Surface energy and work function for a set of films with (10-10) faces that contain carbon

The table below lists the surface energy and work function of 8 films with (10-10) faces that contain carbon, all calculated with PBE in VASP.

| crystal | crystal structure | film | surface energy (J/m²) | work function (eV) |
|---|---|---|---|---|
| RbC8(10-10) | P6/mmm | 12.9 Å | 2.36 | 2.84 |
| Ti2AlC(10-10) | P6_3/mmc | 10.6 Å | 2.59 | 3.72 |
| Hf3CN2(10-10) | P-3m1 | 8.4 Å | 2.67 | 3.84 |
| Ti3CN2(10-10) | P-3m1 | 10.5 Å | 2.94 | 3.85 |
| TiTaAlC(10-10) | P-3m1 | 10.7 Å | 2.79 | 3.93 |
| ZrTi2C3(10-10) | P-3m1 | 8.2 Å | 3.81 | 4.00 |
| TaNbC2(10-10) | R-3m | 5.5 Å | 3.16 | 4.15 |
| HfTaC2(10-10) | R-3m | 4.6 Å | 3.86 | 4.31 |

On the whole, the surface energy is higher where the work function is larger, although the trend is not strict. Among the departures from this tendency is TiTaAlC(10-10). Its work function of 3.93 eV exceeds the 3.85 eV of Ti3CN2(10-10), whereas its surface energy (2.79 J/m²) is lower than the 2.94 J/m² found for Ti3CN2(10-10). At one end of the range stands HfTaC2(10-10), with a surface energy of 3.86 J/m², and at the other RbC8(10-10), with 2.36 J/m².